### Point defects in crystals that contain silicon: calculated change in volume per atom and distance to the site's neighbours

Using VASP with PBE, we obtained the change in volume per atom and distance to the site's neighbours of 17 point defects in crystals that contain silicon, listed below.

| crystal | crystal structure | defect | change in volume (%) | mean distance to neighbours (Å) |
|---|---|---|---|---|
| Si3C | R3m | B-doped, cell of 28 atoms | -3.04 | 1.664 |
| Si2GeN4 | Pm | 6.25% C | 1.34 | 1.833 |
| Si5GeC6 | P3m1 | B-doped, cell of 48 atoms | 0.82 | 1.971 |
| Hf2SiGeO8 | I-4 | Nb-doped, cell of 24 atoms | -0.77 | 2.185 |
| Zr2SiGeO8 | I-4 | Hf-doped, cell of 24 atoms | -0.49 | 2.214 |
| TaAlSiC | R3m | 25% Ag | 3.16 | 2.371 |
| Si2Sn | Cm | 12.5% P | -0.66 | 2.425 |
| Si5Ge | P3m1 | As-doped, cell of 36 atoms | -0.15 | 2.440 |
| NbNiSi | half-Heusler | Hf-doped, cell of 24 atoms | 0.67 | 2.481 |
| Si | diamond | Li-doped, cell of 32 atoms | 0.79 | 2.498 |
| Si3Sn | P-4m2 | 10% In | -0.05 | 2.577 |
| MoSiGe | I4mm | 11.1% Cu | -0.40 | 2.658 |
| WMo3Si4Ge4 | P4mm | Ga-doped, cell of 24 atoms | 0.75 | 2.695 |
| ZrNbSi2 | Pmc2_1 | 25% Sc | -0.24 | 2.719 |
| Pt3IrSi3Ge | Pm | 16.7% Ga | 1.57 | 2.727 |
| SrAl2Si2 | P-3m1 | Y-doped, cell of 30 atoms | -2.31 | 3.048 |
| SrPtSi | P2_13 | 25% Ca | -1.75 | 3.641 |

Here the distance to the site's neighbours and the change in volume per atom appear largely unrelated.